# Mean nearest-neighbour distance, surface energy, density of states near the Fermi level and work function of films that contain molybdenum

This table records the mean nearest-neighbour distance, surface energy, density of states near the Fermi level and work function obtained for 10 films that contain molybdenum. All values were calculated with r2SCAN in the unnamed code.

| crystal | crystal structure | film | mean nearest-neighbour distance (Å) | surface energy (J/m²) | DOS within 0.2 eV of the Fermi level (states/eV per atom) | work function (eV) |
|---|---|---|---|---|---|---|
| WMoC(001) | P2_12_12 | 12.0 Å | 2.079 | 3.3 | 0.538 | 4.3 |
| NbMo5(100) | P2/m | 11.0 Å | 2.608 | 3.3 | 0.808 | 3.9 |
| WMo(100) | C2/m | 8.9 Å | 2.667 | 3.3 | 0.725 | 4.7 |
| RuMo(11-20) | WC type | 6.9 Å | 2.585 | 2.8 | 1.111 | 4.1 |
| Al3Ru4Mo(100) | I4/mmm | 6.4 Å | 2.561 | 2.7 | 0.827 | 4.9 |
| NbMo(010) | Cmmm | 9.1 Å | 2.712 | 2.6 | 0.901 | 4.5 |
| Ru3Mo(0001) | P6_3/mmc | 12.9 Å | 2.580 | 2.5 | 0.888 | 4.6 |
| Ti2MoGe2(101) | P4/mbm | 12.3 Å | 2.530 | 2.2 | 0.588 | 4.0 |
| MoB4(110) | Immm | 7.6 Å | 1.822 | 2.1 | 0.253 | 5.1 |
| Ti3MoSi2C6(100) | C2 | 4.8 Å | 1.864 | 1.6 | 0.269 | 4.2 |

At 1.111 states/eV per atom, RuMo(11-20) showed the highest density of states near the Fermi level of the table. MoB4(110) showed the lowest density of states near the Fermi level, at 0.253 states/eV per atom. A higher density of states near the Fermi level generally went together with a larger mean nearest-neighbour distance.

Ru3Mo(0001) was an exception when compared with WMo(100). Its density of states near the Fermi level was higher, 0.888 states/eV per atom against 0.725 states/eV per atom, and yet its mean nearest-neighbour distance was smaller, 2.580 Å against 2.667 Å. The 3 crystals that contain ruthenium had a mean density of states near the Fermi level of 0.942 states/eV per atom, the others one of 0.583 states/eV per atom.